Here we have 8 crystals of four elements. For each one, the effective electron mass, transverse speed of sound and Young's modulus were calculated with PBEsol in VASP 6.6.1.

| crystal | structure | electron mass (mₑ) | transverse speed of sound (km/s) | Young's modulus (GPa) |
|---|---|---|---|---|
| AlB4As4N | R3m | 0.412 | 4.887 | 273.9 |
| Si3Ge2SnN8 | C2 | 0.309 | 4.523 | 262.4 |
| Sr2ZrTiO6 | P4/m | 0.607 | 4.389 | 254.7 |
| AlGa2As2P | Cm | 0.086 | 3.184 | 111.6 |
| Ba2BiPO6 | Fm-3m | 0.412 | 3.100 | 188.1 |
| BaCa3Sb2O | I4mm | 0.158 | 2.430 | 65.1 |
| Zn3Cd3Se5S | P3m1 | 0.076 | 1.917 | 53.4 |
| PbSbS2Br | C2/m | 0.304 | 1.666 | 40.8 |

The Young's modulus and the effective electron mass tend to move together. A higher Young's modulus usually comes with a larger effective electron mass. There can be exceptions. Not every pair follows this. For AlGa2As2P, the Young's modulus is 111.6 GPa, above the 40.8 GPa of PbSbS2Br. But the effective electron mass of AlGa2As2P is 0.086 mₑ, which is smaller than the 0.304 mₑ of PbSbS2Br. In the table, Sr2ZrTiO6 has the largest effective electron mass. That value is 0.607 mₑ. At the other end sits Zn3Cd3Se5S, with 0.076 mₑ.

These numbers do not show which crystals can actually be made. A few of them exist only on paper.